All values below are calculated results, not measurements: band gap and effective hole mass of 6 crystals that contain aluminium, obtained with BLYP using VASP. All calculations use structures relaxed previously with PBE.

| crystal | structure | band gap (eV) | hole mass (mₑ) |
|---|---|---|---|
| Al3Ga2CuO8 | P1 | 0.4 | 6.09 |
| Al6AsPN4 | Cm | 2.4 | 1.04 |
| Al3AsN2 | Cmc2_1 | 2.0 | 0.97 |
| LaY3Al4O12 | Im-3m | 3.1 | 0.82 |
| YAl5N6 | C2/m | 2.0 | 0.54 |
| AlB6Sb7 | R3 | 0.9 | 0.20 |

In this set, effective hole mass does not follow band gap in any clear way. Of all entries, Al3Ga2CuO8 has the largest effective hole mass, at 6.09 mₑ. AlB6Sb7 has the smallest, at 0.20 mₑ.